GPAW was used with r2SCAN to calculate the band gap and ionisation energy of 11 films with (110) faces. The table gives the results.

```
crystal       crystal structure             film  band gap (eV)  ionisation energy (eV)
Mg2Si(110)         antifluorite            4.5 Å           0.86                    3.88
SrSe(110)             rock salt           13.2 Å           2.37                    4.30
InSb(110)           zinc blende            4.6 Å           1.30                    5.01
SiGe(110)           zinc blende  3.9 Å, H-capped           2.43                    5.15
Si(110)                    Ia-3  4.7 Å, H-capped           2.38                    5.22
CuBr(110)           zinc blende            8.1 Å           1.69                    5.29
AlN(110)            zinc blende            6.2 Å           3.01                    5.90
CdS(110)            zinc blende           12.4 Å           1.88                    6.25
SiO2(110)                C222_1           13.1 Å           2.74                    7.14
Rb2SiF6(110)              Fm-3m            9.2 Å           7.61                    8.48
AlPO4(110)               C222_1           10.2 Å           5.96                    8.49
```

Crystals with a larger band gap mostly have a higher ionisation energy as well. Check SiGe(110) and CdS(110) for yourself. SiGe(110) has the larger band gap (2.43 eV, against 1.88 eV for CdS(110)), yet its ionisation energy (5.15 eV) is lower than that of CdS(110) (6.25 eV). The tendency fails for SrSe(110) and CuBr(110) too. With 2.37 eV against 1.69 eV, SrSe(110) has the larger band gap. Its ionisation energy, 4.30 eV, is lower than the 5.29 eV found for CuBr(110). For Rb2SiF6(110), the band gap is 7.61 eV. No other crystal here reaches that. At the other end stands Mg2Si(110), with 0.86 eV.